The following density, lattice parameter c and density of states near the Fermi level of 7 crystals of space group Pnnm were calculated with Quantum ESPRESSO 7.5 at the PBE level.

```json
[
  {"crystal": "In2B", "density (g/cm³)": 6.8, "c (Å)": 3.7940, "DOS within 0.2 eV of the Fermi level (states/eV per atom)": 0.33},
  {"crystal": "TaMoN2", "density (g/cm³)": 12.1, "c (Å)": 2.9255, "DOS within 0.2 eV of the Fermi level (states/eV per atom)": 0.46},
  {"crystal": "CuPdSn2", "density (g/cm³)": 8.5, "c (Å)": 4.1705, "DOS within 0.2 eV of the Fermi level (states/eV per atom)": 0.38},
  {"crystal": "CuPtSn2", "density (g/cm³)": 10.3, "c (Å)": 4.2523, "DOS within 0.2 eV of the Fermi level (states/eV per atom)": 0.39},
  {"crystal": "CuAgSn2", "density (g/cm³)": 7.9, "c (Å)": 4.3734, "DOS within 0.2 eV of the Fermi level (states/eV per atom)": 0.35},
  {"crystal": "PtGe2", "density (g/cm³)": 10.3, "c (Å)": 2.9809, "DOS within 0.2 eV of the Fermi level (states/eV per atom)": 0.36},
  {"crystal": "CrB4", "density (g/cm³)": 4.3, "c (Å)": 2.8492, "DOS within 0.2 eV of the Fermi level (states/eV per atom)": 0.09}
]
```

A higher density generally goes with a higher density of states near the Fermi level across these crystals. Compare PtGe2 with CuPdSn2: the density is 10.3 g/cm³ against 8.5 g/cm³, while the density of states near the Fermi level is 0.36 states/eV per atom against 0.38 states/eV per atom, so the density of states near the Fermi level of PtGe2 is lower despite its higher density. The densities of states near the Fermi level span 0.09 states/eV per atom (CrB4) to 0.46 states/eV per atom (TaMoN2).